**Computed surface energy, band gap, electron affinity and ionisation energy for films that contain sulfur**

Here we have 15 films that contain sulfur. For each one, the surface energy, band gap, electron affinity and ionisation energy were calculated with LDA in VASP.

```
crystal          crystal structure    film  surface energy (J/m²)  band gap (eV)  electron affinity (eV)  ionisation energy (eV)
NaLuS2(11-20)                 R-3m   5.7 Å                  1.164           1.68                   3.126                   4.810
Ag3AuS2(0001)                  R32  11.0 Å                  0.936           0.72                   5.139                   5.863
MgZn2S3(010)                    Cm  11.5 Å                  0.672           2.55                   3.615                   6.162
GeS2(0001)                  P3_221   9.2 Å                  0.666           1.34                   5.429                   6.765
ZnS(11-20)                     R3m   5.6 Å                  0.655           2.66                   3.657                   6.314
CuAsS(100)                    Pnma   5.6 Å                  0.618           0.34                   4.410                   4.747
Zn5Se2S3(11-20)                R3m   5.7 Å                  0.589           2.34                   3.759                   6.097
Zn4SeS3(11-20)                P3m1   9.5 Å                  0.544           2.33                   3.757                   6.087
AgGaS2(110)                  I-42d   7.9 Å                  0.542           1.69                   4.457                   6.144
AlInS3(10-10)             P6_3/mmc  13.5 Å                  0.520           0.76                   4.963                   5.727
MgSnTeS(11-20)                 R3m   6.1 Å                  0.462           1.35                   3.692                   5.046
Ge5Te4S(010)                    Cm   8.1 Å                  0.403           0.54                   4.295                   4.840
Na2SO4(010)                   Fddd   4.8 Å                  0.399           4.64                   2.062                   6.707
Pb3SeS2(11-20)               P-3m1   4.2 Å                  0.347           1.54                   3.432                   4.970
Cd5Te4S(11-20)                 R3m   8.9 Å                  0.318           1.36                   4.176                   5.532
```

- Now compare the electron affinity with the band gap. Crystals whose electron affinity is larger mostly have a smaller band gap. This is a tendency, not a strict rule.
- Not every pair follows this. For GeS2(0001), the electron affinity is 5.429 eV, above the 4.410 eV of CuAsS(100). But the band gap of GeS2(0001) is 1.34 eV, which is larger than the 0.34 eV of CuAsS(100).
- Na2SO4(010) has the largest band gap here, 4.64 eV. CuAsS(100) has the smallest, 0.34 eV.
- Now split the table. 4 crystals contain zinc. Their mean band gap is 2.47 eV. The others average 1.45 eV.